Calculated elastic constant C11, refractive index and elastic constant C13 of crystals that contain niobium

We ran PBEsol calculations in Quantum ESPRESSO for 7 crystals that contain niobium. The table shows the resulting elastic constant C11, refractive index and elastic constant C13.

| crystal | C11 (GPa) | long-wavelength refractive index | C13 (GPa) |
|---|---|---|---|
| CsNbO3 (P4mm) | 147.4 | 2.077 | 45.8 |
| LiNbO3 (R-3) | 218.7 | 2.119 | 20.4 |
| NaNbO3 (R3c) | 213.3 | 2.323 | 69.3 |
| LiNbO3 (R3c) | 199.8 | 2.331 | 69.9 |
| KNbO3 (R3m) | 241.3 | 2.346 | 74.8 |
| K2TaNbO6 (P4/mmm) | 353.0 | 2.442 | 76.2 |
| LiNbO2 (P6_3/mmc) | 445.9 | 2.921 | 44.2 |

- In refractive index, CsNbO3 sits at the bottom with 2.077. LiNbO2 sits at the top with 2.921.
- The refractive index and the elastic constant C11 mostly go together: a higher refractive index usually means a higher elastic constant C11.
- LiNbO3 (R3c) is an exception. Its refractive index is higher than that of LiNbO3 (R-3) (2.331 against 2.119), but its elastic constant C11 is lower (199.8 GPa against 218.7 GPa).